Below are 13 crystals with the wurtzite structure. Their lattice parameter c and mean nearest-neighbour distance come from TPSS calculations carried out in VASP 6.6.1.

```
crystal  c (Å)  mean nearest-neighbour distance (Å)
InSb     7.651                               2.8564
InAs     7.133                               2.6651
ZnTe     7.129                               2.6616
InP      6.880                               2.5726
AcN      6.219                               2.5466
GaP      6.367                               2.3716
CdO      5.703                               2.2151
InN      5.766                               2.1801
TaN      6.156                               1.9733
GaN      5.217                               1.9598
AlN      4.999                               1.8957
VN       5.529                               1.8712
BeO      4.397                               1.6531
```

Comparing any two crystals, the one with the larger mean nearest-neighbour distance usually has the larger lattice parameter c too. CdO and TaN go against this tendency: CdO has the larger mean nearest-neighbour distance (2.2151 Å against 1.9733 Å), yet its lattice parameter c, 5.703 Å, is smaller than that of TaN, 6.156 Å.